Effective electron mass, band gap, mean nearest-neighbour distance and density of crystals of space group I-4m2

The table lists the effective electron mass, band gap, mean nearest-neighbour distance and density of 9 crystals of space group I-4m2, as calculated with r2SCAN+rVV10 in VASP.

```
crystal    electron mass (mₑ)  band gap (eV)  mean nearest-neighbour distance (Å)  density (g/cm³)
ZrHfGe2O8                0.51            4.8                                 1.82            6.421
ZrHfO4                   0.67            4.6                                 2.06            6.584
ZrGeO4                   0.58            3.6                                 1.93            5.081
ZrTiO4                   0.80            2.6                                 1.98            4.378
Mg4CdO5                  0.40            2.3                                 1.99            3.828
AlB2PN2                  0.35            1.4                                 1.77            3.194
Cd5Te3Se2                0.09            1.0                                 2.74            5.688
Cd5TeSe4                 0.09            0.9                                 2.67            5.610
Sc2GeTe4                 0.44            0.4                                 2.90            5.537
```

Crystals that contain zirconium, 4 in number, average 0.64 mₑ in effective electron mass, while the remaining crystals average 0.27 mₑ. A larger effective electron mass is in general accompanied by a larger band gap. An exception is formed by ZrTiO4 and ZrHfGe2O8: ZrTiO4 has the larger effective electron mass (0.80 mₑ against 0.51 mₑ), yet its band gap is smaller (2.6 eV against 4.8 eV).